## Germanium-doped crystals and their calculated change in volume per atom and substitution energy

The following table gives the calculated change in volume per atom and substitution energy for each of 12 germanium-doped crystals. All values were obtained with PET-OMat-S in UPET 0.3.1.

\begin{tabular}{lrrrr}
\hline
crystal & crystal structure & defect & change in volume (\%) & substitution energy (eV) \\
\hline
GaAlN2 & P-4m2 & Ge-doped, cell of 32 atoms & 5.556 & 6.316 \\
InTlP2S7 & C2 & Ge-doped, cell of 33 atoms & 2.011 & 0.607 \\
Fe3Si & Fm-3m & Ge-doped, cell of 32 atoms & 0.911 & 0.902 \\
TaNbP2 & Imm2 & Ge-doped, +0.5\% biaxial strain in the (010) plane, cell of 36 atoms & 0.574 & 1.829 \\
BeSe & zinc blende & Ge-doped, cell of 54 atoms & 0.415 & 4.543 \\
Al5Mo & R-3c & Ge-doped, cell of 36 atoms & 0.242 & 0.633 \\
AlCo & P4/mmm & Ge-doped, −0.5\% biaxial strain in the (001) plane, cell of 32 atoms & 0.238 & 0.946 \\
Al2PN & R3m & Ge-doped, cell of 28 atoms & 0.117 & 1.969 \\
La3Ga2In3Tl & P3 & Ge-doped, cell of 27 atoms & -0.105 & -0.296 \\
HfNbAl6 & C2/m & Ge-doped, cell of 24 atoms & -0.127 & 0.259 \\
Ti3PbO7 & P2\_1/m & Ge-doped, cell of 44 atoms & -0.982 & 0.492 \\
AlGa2In3N6 & P3m1 & Ge-doped, cell of 36 atoms & -2.169 & -0.723 \\
\hline
\end{tabular}

The substitution energy is highest for Ge-doped GaAlN2, which reaches 6.316 eV, and lowest for Ge-doped AlGa2In3N6, which has -0.723 eV. A higher substitution energy is generally accompanied by a larger change in volume per atom in this table.

The tendency does not hold in every case. Compare Ge-doped Al2PN and Ge-doped InTlP2S7: the former has the higher substitution energy (1.969 eV against 0.607 eV), but its change in volume per atom is smaller (0.117 % against 2.011 %). Averaged over the 3 crystals that contain indium, the substitution energy is -0.137 eV. For the remaining crystals the mean is 1.988 eV. All defects considered here are neutral. Their energies are given for atoms exchanged with the pure elements.